**Calculated volume per atom and minimum optical phonon frequency for crystals of space group P-42_1m**

This table lists volume per atom and minimum optical phonon frequency for 10 crystals of space group P-42_1m, all calculated with MACE-MPA-0 in MACE 0.3.16.

```
crystal	volume per atom (Å³)	min. optical phonon at Γ (cm⁻¹)
TiSiO4	9.211	164.91
TaVO4	11.531	120.47
HfGeO4	11.122	104.64
TiRuO4	10.820	90.61
PtIrO4	11.182	72.35
MgBi2O6	13.819	61.22
Cr3SnP	15.386	12.69
MgNb2O6	12.119	-89.72
Ti2Sn3O10	11.808	-100.83
Cr3SiP	13.289	-109.07
```

Crystals with a larger volume per atom mostly have a lower minimum optical phonon frequency. MgBi2O6 and Ti2Sn3O10 don't follow the trend. The volume per atom of MgBi2O6 is 13.819 Å³, that of Ti2Sn3O10 11.808 Å³, yet MgBi2O6 has the higher minimum optical phonon frequency: 61.22 cm⁻¹ against -100.83 cm⁻¹. Of all the crystals listed, TiSiO4 comes out with the highest minimum optical phonon frequency, 164.91 cm⁻¹, while Cr3SiP has the lowest, -109.07 cm⁻¹. Keep in mind what a negative entry means here. It is an imaginary phonon frequency, and it signals that the crystal is not stable in the form we computed.